Calculated lattice thermal conductivity at 300 K and linear thermal expansion coefficient at 300 K for crystals that contain strontium

Below are 10 crystals that contain strontium. Their lattice thermal conductivity at 300 K and linear thermal expansion coefficient at 300 K come from calculations with PBEsol, run in Quantum ESPRESSO.

| crystal | structure | lattice thermal conductivity at 300 K (W/(m K)) | linear thermal expansion at 300 K (×10⁻⁶/K) |
|---|---|---|---|
| SrClF | P4/nmm | 2.98 | 22 |
| SrS | rock salt | 12.75 | 13 |
| SrTe | rock salt | 9.34 | 15 |
| SrSe | rock salt | 14.97 | 14 |
| SrF2 | fluorite | 8.23 | 18 |
| SrCaS2 | P4/mmm | 10.31 | 14 |
| Sr3SbN | Pm-3m | 2.51 | 13 |
| SrO | rock salt | 12.12 | 13 |
| Sr2IN | R-3m | 2.75 | 17 |
| Sr2ZnN2 | I4/mmm | 6.64 | 11 |

We find no clear trend connecting linear thermal expansion coefficient at 300 K and lattice thermal conductivity at 300 K for these crystals. For the linear thermal expansion coefficient at 300 K, the two ends of the range are SrClF and Sr2ZnN2. SrClF sits at the top with 22 ×10⁻⁶/K, and Sr2ZnN2 sits at the bottom with 11 ×10⁻⁶/K.